Calculated lattice parameter a and density of crystals of space group P4/mmm that contain tellurium

This table collects PBE results for the lattice parameter a and density of 10 crystals of space group P4/mmm that contain tellurium. I performed the calculations with CP2K 2026.2. The mean atomic mass is taken from the formula of each crystal and does not come from the computations.

| crystal | mean atomic mass (u) | a (Å) | density (g/cm³) |
|---|---|---|---|
| SnPb3Te4 | 156 | 4.63 | 7.398 |
| TlBiTeSe | 155 | 4.46 | 8.100 |
| Pb2TeS | 144 | 4.47 | 7.540 |
| Sn2Pb2TeSe2S | 121 | 4.40 | 6.705 |
| Sn2TeS | 99 | 4.38 | 5.545 |
| Ba2CuTeO2 | 83 | 4.17 | 5.948 |
| Ge2TeS | 76 | 4.09 | 5.243 |
| BaSrCuTeO2 | 75 | 4.11 | 5.689 |
| Sr2CuTeO2 | 66 | 4.05 | 5.442 |
| CaTiTeO2 | 50 | 4.03 | 4.478 |

At the upper end of the lattice parameter a values lies SnPb3Te4 with 4.63 Å. At the lower end lies CaTiTeO2 with 4.03 Å. A higher mean atomic mass mostly goes along with a larger lattice parameter a in this set.

An exception is found for TlBiTeSe and Pb2TeS: the mean atomic mass of TlBiTeSe is higher (155 u against 144 u), yet its lattice parameter a is smaller (4.46 Å against 4.47 Å). The mean lattice parameter a is 4.50 Å for the 3 crystals that contain lead and 4.18 Å for those that do not. The series Ge2TeS 4.09 Å, Sn2TeS 4.38 Å, Pb2TeS 4.47 Å shows a steady rise in lattice parameter a from one member to the next.